Outward shift of the neighbours and gap between filled and empty levels across a set of point defects in crystals that contain magnesium

Below are the outward shift of the neighbours and gap between filled and empty levels of 6 point defects in crystals that contain magnesium. All values come from calculations with r2SCAN in VASP.

```
crystal   crystal structure                                      defect  mean outward shift of neighbours (Å)  gap between filled and empty levels (eV)
Mg2Ge          antifluorite         Mg-on-Ge antisite, cell of 24 atoms                                  0.07                                     0.000
Mg3P2                 P-3m1  Mg vacancy (4-fold site), cell of 29 atoms                                  0.10                                     0.000
Mg2AlIN2              I-4m2         Mg-on-Al antisite, cell of 30 atoms                                  0.18                                     0.000
MgSiN2               Pna2_1                Mg vacancy, cell of 31 atoms                                  0.17                                     0.151
MgZn3O4               Pm-3m         Mg-on-Zn antisite, cell of 32 atoms                                 -0.02                                     1.982
CaMg3H8                Immm  Mg vacancy (site 2 of 2), cell of 23 atoms                                 -0.12                                     2.312
```

Where the outward shift of the neighbours is larger, the gap between filled and empty levels is usually smaller. Compare the Mg vacancy in MgSiN2 and the Mg-on-Ge antisite in Mg2Ge. Although the outward shift of the neighbours of the Mg vacancy in MgSiN2 is larger (0.17 Å against 0.07 Å), its gap between filled and empty levels (0.151 eV) is larger than the 0.000 eV of the Mg-on-Ge antisite in Mg2Ge.